The table covers 10 sulfur-doped crystals. For each one it lists the substitution energy, distance to the site's neighbours and change in volume per atom, as calculated in SevenNet 0.13.0 with SevenNet-l3i5.

| crystal | crystal structure | defect | substitution energy (eV) | mean distance to neighbours (Å) | change in volume (%) |
|---|---|---|---|---|---|
| Ga4Sb3As | P-43m | S-doped, cell of 32 atoms | 0.1 | 2.55 | -0.086 |
| GaInAsP | R3m | S-doped, cell of 28 atoms | -0.6 | 2.59 | 0.192 |
| ZrZnP | P-62m | S-doped, cell of 27 atoms | 0.0 | 2.77 | 0.451 |
| BaPtP | P2_13 | S-doped, cell of 24 atoms | -0.2 | 2.64 | 0.870 |
| ZrHfO4 | Pc | S-doped, cell of 24 atoms | 4.7 | 2.46 | 1.353 |
| TaNbN2 | P-6m2 | S-doped, cell of 48 atoms | 1.5 | 2.39 | 1.418 |
| Ti5Ge3N | P6_3/mcm | S-doped, cell of 36 atoms | 0.6 | 2.40 | 2.549 |
| Si3N4 | P6_3/m | S-doped, cell of 42 atoms | 3.1 | 2.12 | 2.844 |
| Zr3Hf2NbN6 | P2/m | S-doped, cell of 24 atoms | 1.6 | 2.46 | 3.444 |
| HfGe5N8 | Pm | S-doped, cell of 28 atoms | 0.9 | 2.25 | 3.566 |

If we sort the table by distance to the site's neighbours, S-doped ZrZnP comes out on top with 2.77 Å and S-doped Si3N4 at the bottom with 2.12 Å. Here change in volume per atom and distance to the site's neighbours tend to go in opposite directions: where the change in volume per atom is larger, the distance to the site's neighbours is mostly smaller. A counterexample is S-doped Zr3Hf2NbN6, which has a larger change in volume per atom than S-doped TaNbN2 (3.444 % against 1.418 %) and still a distance to the site's neighbours that is larger (2.46 Å against 2.39 Å). It helps to group the crystals. Those that contain phosphorus, 3 in all, have a mean distance to the site's neighbours of 2.67 Å, while the others come to 2.38 Å. All defects here are neutral. Their energies refer to atoms exchanged with the pure elements.